This table lists surface energy and minimum direct gap for 11 films that contain chlorine, all calculated with PBEsol in VASP.

```
crystal           crystal structure    film  surface energy (J/m²)  minimum direct gap (eV)
CsClO3(11-20)                   R3m   9.5 Å                  0.142                      5.3
Cs2HfCl6(111)                 Fm-3m   6.0 Å                  0.063                      4.3
AgCl(001)                 rock salt  21.8 Å                  0.197                      2.2
CuCl(110)               zinc blende   9.4 Å                  0.013                      1.1
Li4NCl(11-20)                  R-3m   7.2 Å                  0.578                      1.5
Cs2TeCl6(111)                 Fm-3m   6.0 Å                  0.062                      3.0
KCl(001)                  rock salt  12.4 Å                  0.131                      5.0
ZnCl2(010)                   Pna2_1   7.8 Å                  0.267                      3.7
Cs2TiBr2Cl4(110)               Imm2  18.0 Å                  0.067                      1.8
Na5BrCl4(11-20)                R-3m   8.0 Å                  0.329                      4.1
Al2Ga2P3Cl3(100)                 C2  20.5 Å                  0.493                      1.3
```

As far as this table goes, minimum direct gap and surface energy look unrelated.